# Calculated bulk modulus, elastic constant C13, minimum optical phonon frequency and maximum zone-centre phonon frequency without LO shift of crystals that contain sulfur

Table below has 7 crystals that contain sulfur. Columns: bulk modulus, elastic constant C13, minimum optical phonon frequency and maximum zone-centre phonon frequency without LO shift. All values calculated with MACE-MPA-0 in MACE.

```
crystal,bulk modulus (GPa),C13 (GPa),min. optical phonon at Γ (cm⁻¹),"max. phonon at Γ, no LO shift (cm⁻¹)"
Mg2InCuS4 (I-42m),59.0,50.0,77,330.82
LiNdSO (P4/nmm),76.6,44.9,79,512.35
CaRhSO2 (P4/mmm),83.6,39.7,-287,517.83
Zn8Se3S5 (P3m1),63.6,35.6,28,308.14
Mg4CdTeS4 (R3m),47.1,33.0,28,364.49
Hg2SeS (P3m1),42.6,29.6,24,219.29
ZrSn3S8 (R-3m),36.9,16.1,53,318.75
```

Where the elastic constant C13 is higher, the bulk modulus is mostly higher as well. Mg2InCuS4 is an exception with respect to CaRhSO2. Its elastic constant C13 is higher (50.0 GPa against 39.7 GPa), but its bulk modulus is lower (59.0 GPa against 83.6 GPa). Mg2InCuS4 has the highest elastic constant C13 in the table, 50.0 GPa. ZrSn3S8 has the lowest, 16.1 GPa. The table lists some phonon frequencies as negative. These are imaginary frequencies. They show that this form of the structure is not stable.